# Maximum gap near the Fermi level and maximum atomic spin moment of point defects in crystals that contain oxygen

Calculated values of the maximum gap near the Fermi level and maximum atomic spin moment are reported for 9 point defects in crystals that contain oxygen. All calculations were performed with SIESTA at the vdW-DF-cx level. Prior to these calculations, all structures were relaxed with PBEsol.

```
crystal    crystal structure                                            defect  max. gap near the Fermi level (eV)  max. spin moment of an atom (μB)
MnCr2O4               I4_1md                         S-doped, cell of 28 atoms                                 0.9                              4.28
LiMnPO4                  I-4                        Co-doped, cell of 35 atoms                                 1.1                              4.56
MgCdSn2O6                 R3                        Ga-doped, cell of 40 atoms                                 1.7                              0.10
NaLiNb2O6                 R3                         N-doped, cell of 40 atoms                                 1.8                              0.65
YNbGe2O8                 I-4        Ge vacancy (site 2 of 2), cell of 23 atoms                                 2.2                              0.64
CsNbWO6                 Imma        O vacancy (next to 2 Nb), cell of 35 atoms                                 2.3                              0.36
CaCdC2O6                 R-3                         B-doped, cell of 40 atoms                                 3.5                              0.20
LaYTa2O8                  P2  Y-on-Ta antisite (site 2 of 2), cell of 24 atoms                                 4.0                              0.00
BPO4                     I-4                       P vacancy, cell of 29 atoms                                 6.3                              0.24
```

The maximum atomic spin moments range from 0.00 μB for the Y-on-Ta antisite in LaYTa2O8 to 4.56 μB for Co-doped LiMnPO4. In most cases, the maximum gap near the Fermi level is smaller where the maximum atomic spin moment is larger. One counterexample is found in the O vacancy in CsNbWO6, whose maximum atomic spin moment is larger than that of Ga-doped MgCdSn2O6 (0.36 μB against 0.10 μB) while its maximum gap near the Fermi level is larger (2.3 eV against 1.7 eV).